This entry collects change in volume per atom and distance to the site's neighbours of 11 point defects in crystals that contain oxygen, each obtained with r2SCAN in the unnamed plane-wave code.

| crystal | crystal structure | defect | change in volume (%) | mean distance to neighbours (Å) |
|---|---|---|---|---|
| Sr2RuO4 | I4/mmm | 12.5% Cl | 11.5 | 2.32 |
| GeO2 | rutile | 12.5% Pb | 6.1 | 2.09 |
| SrTiO3 | I4/mcm | Si-doped, cell of 40 atoms | 5.6 | 2.35 |
| LaAlO3 | R-3c | Pd-doped, cell of 40 atoms | 2.8 | 2.05 |
| TiNbO4 | I-4m2 | Hf-doped, cell of 30 atoms | 2.4 | 2.07 |
| Al2O3 | R-3c | Zn-doped, cell of 40 atoms | 1.3 | 2.03 |
| LaVO4 | P2_1/c | Ti-doped, cell of 24 atoms | 1.3 | 1.83 |
| Cd2SO | Cmmm | P-doped, +0.5% biaxial strain in the (110) plane, cell of 32 atoms | 0.0 | 2.54 |
| Pb3O4 | Pbam | Ge-doped, cell of 28 atoms | -0.1 | 2.46 |
| Y2O3 | C2/m | Nb-doped, cell of 30 atoms | -1.5 | 2.31 |
| YCuO2 | R-3m | Ti-doped, cell of 28 atoms | -3.7 | 2.09 |

The change in volume per atom and the distance to the site's neighbours show no clear relation in this table. The changes in volume per atom span -3.7 % (Ti-doped YCuO2) to 11.5 % (Sr2RuO4 with 12.5% Cl).